Listed are 8 crystals of space group R3m with their mean nearest-neighbour distance and density of states near the Fermi level, as calculated in GPAW 26.7.0 with PBEsol.

| crystal | mean nearest-neighbour distance (Å) | DOS within 0.2 eV of the Fermi level (states/eV per atom) |
|---|---|---|
| SrAg4BiSb | 2.90 | 0.19 |
| SrPbS3 | 2.82 | 0.27 |
| AlAgAu5Sn | 2.77 | 0.28 |
| AlCuTe2 | 2.55 | 0.10 |
| InCuTeS | 2.42 | 0.28 |
| V2GeSn | 2.41 | 0.92 |
| CoNiMoSi3 | 2.33 | 0.63 |
| ZrVWC2 | 2.12 | 0.33 |

A tendency showed between mean nearest-neighbour distance and density of states near the Fermi level: as one rose, the other mostly fell. Against this tendency, SrPbS3 had a larger mean nearest-neighbour distance than AlCuTe2 (2.82 Å and 2.55 Å) but a higher density of states near the Fermi level (0.27 states/eV per atom and 0.10 states/eV per atom). The density of states near the Fermi level ranged from 0.10 states/eV per atom for AlCuTe2 to 0.92 states/eV per atom for V2GeSn. Although InCuTeS and V2GeSn were close in mean nearest-neighbour distance (2.42 Å, 2.41 Å), their density of states near the Fermi level was not: 0.28 states/eV per atom for InCuTeS, 0.92 states/eV per atom for V2GeSn.